We have now completed PBEsol calculations in VASP for 7 crystals that contain sulfur, and the table below gives the resulting minimum optical phonon frequency, effective electron mass and effective hole mass for each of them.

| crystal | structure | min. optical phonon at Γ (cm⁻¹) | electron mass (mₑ) | hole mass (mₑ) |
|---|---|---|---|---|
| LiAlS2 | P6_3/mmc | -161.21 | 0.50 | 0.8 |
| HfTiS4 | I4_1/amd | -31.30 | 0.74 | 0.9 |
| Sc2TeS2 | Immm | 48.68 | 0.50 | 0.2 |
| MgCd3SeS3 | R3m | 49.24 | 0.14 | 0.4 |
| SnS2 | I-42d | 63.64 | 0.29 | 0.6 |
| KIrS2 | P-3m1 | 98.45 | 0.43 | 0.9 |
| LiAgS | half-Heusler | 150.86 | 0.10 | 0.3 |

Among these crystals, HfTiS4 has the largest effective electron mass, at 0.74 mₑ, while LiAgS has the smallest, at 0.10 mₑ. Looking across the table, the effective electron mass and the minimum optical phonon frequency mostly move in opposite directions, so that a larger effective electron mass usually comes with a lower minimum optical phonon frequency. The comparison between KIrS2 and MgCd3SeS3 runs the other way. Although the effective electron mass of KIrS2 is larger, at 0.43 mₑ against 0.14 mₑ, its minimum optical phonon frequency is higher, at 98.45 cm⁻¹ against 49.24 cm⁻¹. In the phonon table below, a negative frequency stands for an imaginary one, which means the structure is not stable in this form.